The table below contains 7 crystals that contain vanadium, together with their formation energy and net spin moment per atom as calculated in SIESTA 5.4.2 with PW91. The mean atomic masses are obtained from the formulas, not from the calculations.

| crystal | structure | formation energy (eV/atom) | net moment per atom (μB) | mean atomic mass (u) |
|---|---|---|---|---|
| V3InO6 | R3 | -1.925 | 0.200 | 36 |
| V3WO8 | Pmmm | -2.488 | 0.351 | 39 |
| Ti2VWO8 | Pmmm | -2.642 | 0.170 | 38 |
| VPF | Cmmm | -1.281 | 0.412 | 34 |
| V3GaO6 | R3 | -1.974 | 0.200 | 32 |
| Hf2TiVO8 | Cm | -3.147 | 0.083 | 49 |
| V3AlO6 | R3 | -2.141 | 0.200 | 28 |

In most cases, the crystals with a higher formation energy are also those with a larger net spin moment per atom. An exception is found in V3InO6 and V3WO8: although the formation energy of V3InO6 is higher (-1.925 eV/atom against -2.488 eV/atom), its net spin moment per atom is smaller than that of V3WO8 (0.200 μB against 0.351 μB). The highest formation energy in the table belongs to VPF, at -1.281 eV/atom, and the lowest to Hf2TiVO8, at -3.147 eV/atom. For V3AlO6 -2.141 eV/atom, V3GaO6 -1.974 eV/atom, V3InO6 -1.925 eV/atom, where one element is replaced by the next one down its group, the formation energy increases at each step.